Volume per atom, density and formation energy of crystals that contain scandium

The table lists 11 crystals that contain scandium with their volume per atom, density and formation energy. We calculate all values with PET-OMAD-S in UPET.

<table>
<tr><th>crystal</th><th>volume per atom (Å³)</th><th>density (g/cm³)</th><th>formation energy (eV/atom)</th></tr>
<tr><td>Sc2Nb2CuAu (Cm)</td><td>17.76</td><td>8.4</td><td>−0.14</td></tr>
<tr><td>Li2ScTaTe4 (P2/m)</td><td>23.15</td><td>6.7</td><td>−0.81</td></tr>
<tr><td>Y2Sc2AlIn3N8 (P2)</td><td>12.23</td><td>6.4</td><td>−1.00</td></tr>
<tr><td>La2Sc2SiPb (I4mm)</td><td>26.59</td><td>6.3</td><td>−0.54</td></tr>
<tr><td>YSc2InN4 (I-4m2)</td><td>12.34</td><td>5.9</td><td>−1.41</td></tr>
<tr><td>Y2ScAlGaN5 (Cm)</td><td>11.70</td><td>5.5</td><td>−1.31</td></tr>
<tr><td>Sc3InN4 (P2/c)</td><td>11.48</td><td>5.5</td><td>−1.51</td></tr>
<tr><td>YSc2GaN4 (I-4m2)</td><td>11.71</td><td>5.4</td><td>−1.43</td></tr>
<tr><td>YSc2BN4 (I-4m2)</td><td>11.19</td><td>4.6</td><td>−0.97</td></tr>
<tr><td>Sc4AlN5 (I4/mmm)</td><td>10.66</td><td>4.3</td><td>−1.89</td></tr>
<tr><td>ScGa2B3P6 (P3m1)</td><td>15.82</td><td>3.5</td><td>−0.23</td></tr>
</table>

The formation energy of Sc2Nb2CuAu is −0.14 eV/atom. This is the highest value here. The lowest value belongs to Sc4AlN5, at −1.89 eV/atom. The table shows a trend. The volume per atom is usually larger in crystals whose formation energy is higher. YSc2InN4 has a formation energy of −1.41 eV/atom and a volume per atom of 12.34 Å³. YSc2BN4 has a higher formation energy, −0.97 eV/atom. Its volume per atom, 11.19 Å³, is nonetheless smaller. This pair goes against the trend. The mean formation energy is −1.36 eV/atom for the 7 crystals that contain nitrogen and −0.43 eV/atom for all others.